Calculated surface energy and mean nearest-neighbour distance of films with (001) faces

Listed below are 7 films with (001) faces together with their surface energy and mean nearest-neighbour distance. Each value is the result of a MACE-MPA-0 calculation performed in MACE.

| crystal | crystal structure | film | surface energy (J/m²) | mean nearest-neighbour distance (Å) |
|---|---|---|---|---|
| WMo(001) | P2_1/m | 15.6 Å | 3.2 | 2.690 |
| LiAlSi(001) | P4/nmm | 6.6 Å | 0.4 | 2.670 |
| CoIr(001) | C2/m | 4.3 Å | 2.7 | 2.409 |
| Sr2AgO4(001) | I4/mmm | 12.5 Å | 0.6 | 2.201 |
| HfO2(001) | I4_1/amd | 13.1 Å | 1.2 | 2.072 |
| La2SO6(001) | C2/c | 7.9 Å | 0.9 | 1.849 |
| MgSiO3(001) | C2/m | 5.6 Å | 1.1 | 1.701 |

In this table, the surface energy shows no clear dependence on the mean nearest-neighbour distance. The 4 crystals that contain oxygen have a mean surface energy of 0.9 J/m², compared with 2.1 J/m² for the remaining ones.